Using UPET, the volume per atom and density of 13 crystals of three elements were calculated with PET-OMAD-S. The results are tabulated below. Unlike the other columns, the mean atomic mass follows from the formula alone.

| crystal | structure | volume per atom (Å³) | density (g/cm³) | mean atomic mass (u) |
|---|---|---|---|---|
| Si3SnO8 | C2/m | 8.84 | 5.18 | 27.6 |
| Li2CO3 | C2/m | 8.95 | 2.28 | 12.3 |
| Ru3WO8 | C2/m | 10.58 | 8.05 | 51.3 |
| YSc5N6 | P-3m1 | 11.65 | 4.72 | 33.1 |
| LiNbO3 | P2_1/c | 11.98 | 4.10 | 29.6 |
| Hf3Ge3N8 | R3 | 13.20 | 7.77 | 61.8 |
| ScGa2Mo | Pmm2 | 16.60 | 7.01 | 70.1 |
| NaAgCl2 | P-3m1 | 21.07 | 3.98 | 50.4 |
| LiAlSn | half-Heusler | 21.60 | 3.91 | 50.9 |
| InAgSn | Amm2 | 22.46 | 8.41 | 113.8 |
| LaInGe | P6_3/mmc | 25.91 | 6.97 | 108.8 |
| KGeSb | P6_3mc | 31.25 | 4.14 | 77.8 |
| Ba2TeSe | P4/mmm | 38.77 | 5.15 | 120.3 |

Of the listed crystals, Ba2TeSe has the largest volume per atom, at 38.77 Å³, and Si3SnO8 the smallest, at 8.84 Å³. In general, the volume per atom is larger where the mean atomic mass is higher. Not all crystals follow this pattern. For Ru3WO8, the mean atomic mass is 51.3 u and thus higher than the 29.6 u of LiNbO3, while the volume per atom of Ru3WO8 (10.58 Å³) is smaller than that of LiNbO3 (11.98 Å³). A mean volume per atom of 10.09 Å³ is found for the 4 crystals that contain oxygen. For the others, the mean is 22.50 Å³.